Calculations with PBEsol in VASP 6.6.1 give the elastic constant C44, Fermi velocity and elastic constant C13 of the 8 crystals of three elements listed below.

```
crystal,structure,C44 (GPa),mean Fermi velocity (×10⁵ m/s),C13 (GPa)
TiAlCo,I4mm,99,2.336,126.68
HfVN2,P4/mmm,127,4.298,100.56
GaCuS2,R-3m,4,4.344,48.94
TiTaW2,P4mm,74,4.351,166.46
NbPtRh2,P4/mmm,185,3.802,209.46
AlCuAu2,I-4m2,46,9.319,127.38
AlCo2Ir,P4/mmm,174,2.590,207.84
Ni2SeS,R-3m,79,4.949,122.89
```

There is a tendency for the elastic constant C44 to be lower in crystals whose Fermi velocity is higher. Compare NbPtRh2 with TiAlCo: a higher Fermi velocity for NbPtRh2 (3.802 ×10⁵ m/s against 2.336 ×10⁵ m/s) comes with a higher elastic constant C44 (185 GPa against 99 GPa). The trend also fails for Ni2SeS relative to GaCuS2. Although its Fermi velocity is higher (4.949 ×10⁵ m/s versus 4.344 ×10⁵ m/s), Ni2SeS has an elastic constant C44 of 79 GPa, which is higher than the 4 GPa of GaCuS2. Of all entries, AlCuAu2 shows the highest Fermi velocity and TiAlCo the lowest Fermi velocity. For HfVN2 and GaCuS2, the Fermi velocities almost match at 4.298 ×10⁵ m/s and 4.344 ×10⁵ m/s, yet the elastic constants C44 are clearly apart, 127 GPa against 4 GPa.